Results for films with (110) faces: surface energy, mean nearest-neighbour distance and work function

You'll find 16 films with (110) faces listed below together with their surface energy, mean nearest-neighbour distance and work function, each calculated with PBEsol using the unnamed code.

| crystal | crystal structure | film | surface energy (J/m²) | mean nearest-neighbour distance (Å) | work function (eV) |
|---|---|---|---|---|---|
| ZrTi2N2O(110) | I4mm | 8.7 Å | 1.23 | 2.09 | 2.4 |
| La3PTe2(110) | I4/mmm | 12.7 Å | 0.50 | 2.94 | 2.9 |
| ZrRu(110) | CsCl type | 4.6 Å | 2.14 | 2.63 | 4.1 |
| Mg2Ge(110) | antifluorite | 6.7 Å | 0.90 | 2.73 | 4.1 |
| Ti4Al5Ag(110) | P4/mmm | 6.0 Å | 1.75 | 2.74 | 4.2 |
| Ti2GaPt2Sb(110) | I-42d | 4.3 Å | 1.73 | 2.50 | 4.2 |
| TiAl2Ag(110) | P4/mmm | 6.1 Å | 1.56 | 2.76 | 4.3 |
| LiIn2Ru(110) | Heusler | 9.1 Å | 1.07 | 2.74 | 4.3 |
| NiGe(110) | Pnma | 8.7 Å | 1.79 | 2.28 | 4.6 |
| AlCo(110) | CsCl type | 4.0 Å | 2.55 | 2.45 | 4.8 |
| Al4Ni5Cu(110) | P4/mmm | 8.1 Å | 1.83 | 2.41 | 4.8 |
| AlNiCu(110) | I4mm | 6.2 Å | 1.64 | 2.42 | 4.8 |
| CoNiSi4(110) | C2/m | 10.8 Å | 2.07 | 2.27 | 5.1 |
| Ag2O3(110) | Fdd2 | 8.1 Å | 0.83 | 1.87 | 5.5 |
| WO2(110) | P4_2/mnm | 3.5 Å | 1.63 | 1.96 | 5.7 |
| AuO(110) | P2_1/c | 14.0 Å | 1.04 | 2.00 | 6.3 |

Comparing surface energy with work function across these crystals, I find no recognisable pattern. The mean surface energy is 1.87 J/m² for the 5 crystals that contain aluminium and 1.36 J/m² for all the others. The surface energy ranges from 0.50 J/m² for La3PTe2(110) up to 2.55 J/m² for AlCo(110).